## On the maximum zone-centre phonon frequency without LO shift, density and mean nearest-neighbour distance of crystals that contain tungsten

Set out below are the maximum zone-centre phonon frequency without LO shift, density and mean nearest-neighbour distance of 19 crystals that contain tungsten. Every value was calculated with SevenNet 0.13.0, using SevenNet-0.

| crystal | max. phonon at Γ, no LO shift (cm⁻¹) | density (g/cm³) | mean nearest-neighbour distance (Å) |
|---|---|---|---|
| NbWMo2 (Heusler) | 154.1 | 11.8 | 2.7773 |
| ZrHfRe2W2 (Imm2) | 174.4 | 15.4 | 2.7929 |
| Ta3AgW4 (Pm) | 198.1 | 17.0 | 2.7422 |
| TiCo3Rh3W (P-4m2) | 199.4 | 11.3 | 2.6052 |
| HfCrW (Imma) | 200.9 | 13.6 | 2.7368 |
| Ni2W3 (P4/mmm) | 238.5 | 15.9 | 2.6535 |
| Ti3WSi8 (Amm2) | 376.6 | 5.3 | 2.5050 |
| Ca2CeWS6 (P4/mmm) | 381.7 | 3.9 | 2.5739 |
| TaWMoN3 (R3) | 446.2 | 13.0 | 2.1975 |
| ZrW3C2 (P6_3/mmc) | 534.2 | 13.2 | 2.2975 |
| Nb2W2C3 (I4/mmm) | 584.7 | 11.4 | 2.1581 |
| NbWC (P4/nmm) | 607.4 | 12.2 | 2.1166 |
| ZrHfW2C4 (C2/m) | 611.5 | 12.4 | 2.2199 |
| NbCrWN3 (Imm2) | 611.9 | 10.0 | 2.0745 |
| TiWC (P3m1) | 630.1 | 10.4 | 2.1100 |
| WSiC2 (Cm) | 743.1 | 8.5 | 1.9123 |
| CdWPb2O6 (Imm2) | 790.0 | 8.6 | 2.0641 |
| VW7N8 (P3m1) | 862.1 | 14.8 | 2.1305 |
| ZrWO5 (Amm2) | 866.9 | 5.6 | 1.9366 |

There is a general tendency for the mean nearest-neighbour distance to be smaller in those crystals whose maximum zone-centre phonon frequency without LO shift is higher. Compare VW7N8 with NbCrWN3: the maximum zone-centre phonon frequency without LO shift is higher for VW7N8 (862.1 cm⁻¹, against 611.9 cm⁻¹), whereas the mean nearest-neighbour distance is larger (2.1305 Å, against 2.0745 Å). A similar departure is seen for ZrHfW2C4 relative to Nb2W2C3: with a maximum zone-centre phonon frequency without LO shift of 611.5 cm⁻¹ against 584.7 cm⁻¹, ZrHfW2C4 has the higher value, and yet its mean nearest-neighbour distance is larger, 2.2199 Å compared with 2.1581 Å for Nb2W2C3. The maximum zone-centre phonon frequency without LO shift is highest for ZrWO5, with 866.9 cm⁻¹, and lowest for NbWMo2, with 154.1 cm⁻¹.